## Calculated minimum direct gaps of crystals that contain magnesium

Using HSE06 as implemented in VASP, we computed the minimum direct gaps of 7 crystals that contain magnesium. The table below summarizes these values. All structures had previously been relaxed with PBE, a different method from the one used for the properties. The column for mean atomic mass is derived from each formula and does not depend on the calculations.

| crystal | structure | mean atomic mass (u) | minimum direct gap (eV) |
|---|---|---|---|
| MgSiN2 | R3m | 20.1 | 2.7 |
| MgZrO3 | R3c | 32.7 | 6.4 |
| Mg2AsF | R3m | 35.6 | 1.8 |
| MgSnPb4S6 | P2/m | 97.0 | 0.5 |
| CaMgAsBr | Pmm2 | 54.8 | 2.0 |
| MgTiO3 | R3m | 24.0 | 4.7 |
| BaMg2AsP | P4mm | 58.4 | 1.9 |

- The minimum direct gap and the mean atomic mass largely run against each other, so a larger minimum direct gap mostly comes with a lower mean atomic mass.
- The trend does not hold for MgZrO3 and MgSiN2. Although the minimum direct gap of MgZrO3, 6.4 eV, is larger than that of MgSiN2, 2.7 eV, its mean atomic mass is higher, at 32.7 u against 20.1 u.
- The largest minimum direct gap in the table belongs to MgZrO3 (6.4 eV), and the smallest belongs to MgSnPb4S6 (0.5 eV).